**Crystals of space group P-3m1 and their density, volume per atom and formation energy**

Below you'll find 10 crystals of space group P-3m1 with their density, volume per atom and formation energy. These are calculated values. The method was LDA, run in SIESTA 5.4.2. The mean atomic mass was not calculated. It is read off from the formula of each crystal. Volumes from LDA tend to be a little smaller than measured ones. The densities are therefore a little too high.

| crystal | density (g/cm³) | volume per atom (Å³) | formation energy (eV/atom) | mean atomic mass (u) |
|---|---|---|---|---|
| GaCCl | 4.44 | 14.6 | -0.205 | 39.1 |
| Zr2HfS6 | 5.71 | 17.9 | -1.684 | 61.5 |
| Sc4GeTe7 | 5.75 | 27.6 | -1.024 | 95.5 |
| InAgI4 | 6.35 | 31.8 | -0.719 | 121.7 |
| HfSn3Se8 | 6.54 | 24.7 | -0.568 | 97.2 |
| Ga2Ge2Te5 | 6.57 | 25.9 | -0.139 | 102.5 |
| AlMoN2 | 6.99 | 9.0 | -1.299 | 37.7 |
| Li2Ag4Se3 | 7.02 | 17.9 | -0.217 | 75.8 |
| GeBi2Sb2Te7 | 7.24 | 31.1 | -0.165 | 135.6 |
| Pt2Bi2Te5 | 10.02 | 26.6 | -0.158 | 160.7 |

InAgI4 has the largest volume per atom in the table, at 31.8 Å³. AlMoN2 has the smallest, at 9.0 Å³. Crystals with a higher mean atomic mass mostly have a larger volume per atom as well. It is a tendency, not a strict rule. Against this, Ga2Ge2Te5 has a higher mean atomic mass than Sc4GeTe7 (102.5 u against 95.5 u). Its volume per atom, 25.9 Å³, is smaller than that of Sc4GeTe7, 27.6 Å³.